Calculations with PBEsol in VASP 6.6.1 gave formation energy and mean nearest-neighbour distance for 7 crystals that contain aluminium. The results are listed below. No calculation is needed for the mean atomic mass. The formula gives it.

| crystal | structure | formation energy (eV/atom) | mean nearest-neighbour distance (Å) | mean atomic mass (u) |
|---|---|---|---|---|
| MnAl2CoPt4 | R-3m | −0.55 | 2.601 | 118.5 |
| Ta4AlInC2 | P-6m2 | −0.51 | 2.356 | 111.2 |
| Cr3Al2WC2 | P3m1 | −0.18 | 2.143 | 52.2 |
| LuAlO3 | R3c | −3.47 | 1.930 | 50.0 |
| Ti3TaAl8 | Cm | −0.39 | 2.706 | 45.0 |
| Al3Cu2 | Immm | −0.10 | 2.631 | 41.6 |
| Al6AsP2N3 | P3m1 | −0.67 | 2.046 | 28.4 |

Ti3TaAl8 has the largest mean nearest-neighbour distance in the table, 2.706 Å. The smallest mean nearest-neighbour distance belongs to LuAlO3, with 1.930 Å. Where the mean nearest-neighbour distance is larger, the formation energy is mostly higher too. Compare MnAl2CoPt4 and Cr3Al2WC2. For MnAl2CoPt4, the mean nearest-neighbour distance is 2.601 Å, for Cr3Al2WC2 it is 2.143 Å. So the mean nearest-neighbour distance of MnAl2CoPt4 is larger. But the formation energy of MnAl2CoPt4, −0.55 eV/atom, is lower than that of Cr3Al2WC2, −0.18 eV/atom. Whether all these crystals can be made is not shown by this kind of calculation. Some are known only on paper.